Crystals that contain aluminium: calculated density and volume per atom

For 13 crystals that contain aluminium, the density and volume per atom were calculated with PET-OMat-S using UPET, and the values are given below. The mean atomic mass in the table is not a result of the calculations but follows from the formula.

```
crystal       structure  density (g/cm³)  mean atomic mass (u)  volume per atom (Å³)
Zr4Al2CN          P-3m1             5.44                  55.6                16.984
Al3Ag            P4/mmm             4.69                  47.2                16.710
Al3Fe4           I4/mmm             5.77                  43.5                12.522
MnAlFeAs           P2_1             6.76                  53.2                13.069
Al4AsN3            Amm2             3.51                  28.1                13.298
Al3Ga2In3P7N         Cm             3.87                  49.7                21.313
TiAl              P-6m2             3.69                  37.4                16.847
VAlCoCu            P4mm             6.72                  50.1                12.379
Sc3AlN4            Cmmm             4.17                  27.2                10.834
LuAl7Au3           R-3c             8.04                  86.8                17.929
Al2InSb3          I-4m2             4.59                  89.0                32.189
ScAlIn2N4          Pmmm             6.38                  44.7                11.628
Al2In3P4N           R3m             4.05                  53.6                21.997
```

Where the volume per atom is larger, the mean atomic mass is mostly higher too. This tendency is not followed by TiAl and VAlCoCu. Although TiAl has the larger volume per atom (16.847 Å³, compared with 12.379 Å³ for VAlCoCu), its mean atomic mass of 37.4 u is lower than the 50.1 u of VAlCoCu. A further exception is found for Al4AsN3 and ScAlIn2N4: the volume per atom of Al4AsN3 is larger (13.298 Å³ against 11.628 Å³), yet its mean atomic mass is lower (28.1 u against 44.7 u). It should be kept in mind that the possibility of making all of these crystals is not shown by such calculations. Some of them exist only on paper.